## Table of density, elastic constant C44 and shear modulus for crystals of two elements

Calculations with LDA, carried out in Quantum ESPRESSO, gave the density, elastic constant C44 and shear modulus of 12 crystals of two elements shown in the table.

```json
[
  {"crystal": "PbTe (rock salt)", "density (g/cm³)": 8.59, "C44 (GPa)": 16, "shear modulus (GPa)": 29.8},
  {"crystal": "LiBr (rock salt)", "density (g/cm³)": 3.85, "C44 (GPa)": 22, "shear modulus (GPa)": 22.0},
  {"crystal": "HgSe (zinc blende)", "density (g/cm³)": 8.31, "C44 (GPa)": 23, "shear modulus (GPa)": 14.4},
  {"crystal": "LaTl (CsCl type)", "density (g/cm³)": 9.80, "C44 (GPa)": 30, "shear modulus (GPa)": 15.0},
  {"crystal": "LaCd (CsCl type)", "density (g/cm³)": 7.51, "C44 (GPa)": 37, "shear modulus (GPa)": 17.9},
  {"crystal": "Li2S (antifluorite)", "density (g/cm³)": 1.77, "C44 (GPa)": 38, "shear modulus (GPa)": 36.3},
  {"crystal": "LaIn (CsCl type)", "density (g/cm³)": 7.36, "C44 (GPa)": 41, "shear modulus (GPa)": 21.6},
  {"crystal": "NbC (WC type)", "density (g/cm³)": 7.81, "C44 (GPa)": 48, "shear modulus (GPa)": 109.3},
  {"crystal": "NiSi2 (fluorite)", "density (g/cm³)": 4.99, "C44 (GPa)": 79, "shear modulus (GPa)": 54.4},
  {"crystal": "VRu (CsCl type)", "density (g/cm³)": 9.85, "C44 (GPa)": 110, "shear modulus (GPa)": 88.7},
  {"crystal": "SiO2 (rutile)", "density (g/cm³)": 4.37, "C44 (GPa)": 253, "shear modulus (GPa)": 220.5},
  {"crystal": "NbIr3 (Cu3Au type)", "density (g/cm³)": 19.34, "C44 (GPa)": 278, "shear modulus (GPa)": 230.2}
]
```

A comparison of the density with the elastic constant C44 revealed no systematic connection for these crystals. With 19.34 g/cm³, NbIr3 showed the highest density of all entries. At the other end, the density of Li2S was 1.77 g/cm³.

Calculations with LDA generally underestimate volumes slightly, so the resulting densities are slightly overestimated.